Using GPAW 26.7.0 with HSE06@PBE, we computed the band gaps of 16 crystals that contain yttrium. The table summarizes the results. The structures had been relaxed beforehand with r2SCAN. Unlike the other columns, the mean atomic mass follows directly from the formula.

| crystal | structure | band gap (eV) | mean atomic mass (u) |
|---|---|---|---|
| Y2Si2O7 | P2_1/c | 6.8 | 31.45 |
| LuYCl3F3 | Fmm2 | 6.0 | 53.40 |
| LaYAl2O6 | R3 | 5.8 | 37.78 |
| Cs2NaYBr6 | Fm-3m | 5.6 | 85.71 |
| CsYBr2Cl2 | R3m | 5.6 | 75.42 |
| LuYCl5F | I4mm | 5.5 | 57.52 |
| Y3NbO7 | Cmmm | 4.7 | 42.87 |
| Y2Zr2O7 | Fd-3m | 4.6 | 42.93 |
| YTaO4 | P-4m2 | 4.4 | 55.64 |
| YGaO3 | P6_3/mmc | 4.3 | 41.33 |
| Na3YBr6 | Fm-3m | 4.2 | 63.73 |
| YAlInN3 | Imm2 | 2.4 | 45.45 |
| Y3CCl5 | P-62m | 1.9 | 50.66 |
| Y2PF3 | Cmmm | 1.9 | 44.30 |
| YAg3Br6 | Fm-3m | 1.6 | 89.19 |
| Y2GaInS6 | P-6m2 | 1.2 | 55.47 |

The largest band gap in the table belongs to Y2Si2O7 (6.8 eV), the smallest to Y2GaInS6 (1.2 eV). Within this set, mean atomic mass and band gap appear unrelated.